Crystals of space group P-3m1 that contain nitrogen: lattice parameter a and minimum direct gap

For 17 crystals of space group P-3m1 that contain nitrogen, the lattice parameter a and minimum direct gap listed here come from calculations with r2SCAN, carried out in the unnamed code. Unlike the other columns, the mean atomic mass needs no calculation of this kind, since it comes straight from the formula.

```
crystal   a (Å)  mean atomic mass (u)  minimum direct gap (eV)
MgBe2N2  2.9394                 14.07                    5.835
Sc5AlN6  3.1346                 27.98                    1.595
YAl2N3   3.0843                 30.82                    1.817
Li2SnN2  3.2566                 32.12                    2.783
Sc2GaN3  3.1359                 33.61                    2.382
Al2InN3  3.0014                 35.13                    3.504
Sc5InN6  3.2063                 35.30                    1.651
Y2CN2O2  3.7078                 35.69                    4.383
MgZn2N2  3.3093                 36.62                    0.691
YSc2N3   3.2780                 36.81                    1.116
YGa2N3   3.1841                 45.06                    1.821
Ga2InN3  3.0861                 49.38                    1.880
LaGa2N3  3.2692                 53.40                    0.380
Y2InN3   3.4340                 55.78                    2.361
Hf2CN4   3.5149                 60.72                    3.081
LaIn2N3  3.4848                 68.43                    1.313
Hf2GeN4  3.5353                 69.38                    0.926
```

The largest lattice parameter a in the table belongs to Y2CN2O2, at 3.7078 Å, while MgBe2N2 sits at the other end with 2.9394 Å. As a rule, crystals with a higher mean atomic mass here also have a larger lattice parameter a, though the pattern is not without exceptions. The trend does not always hold. Ga2InN3 has a higher mean atomic mass than Li2SnN2 (49.38 u against 32.12 u), yet its lattice parameter a is smaller: 3.0861 Å compared with 3.2566 Å. Likewise, the mean atomic mass of LaGa2N3 is higher than that of Y2CN2O2, 53.40 u against 35.69 u, and still its lattice parameter a is smaller, with 3.2692 Å for LaGa2N3 compared with 3.7078 Å for Y2CN2O2. A near tie in mean atomic mass (35.13 u for Al2InN3, 35.69 u for Y2CN2O2) does not carry over to the lattice parameter a, which is 3.0014 Å for Al2InN3 and 3.7078 Å for Y2CN2O2.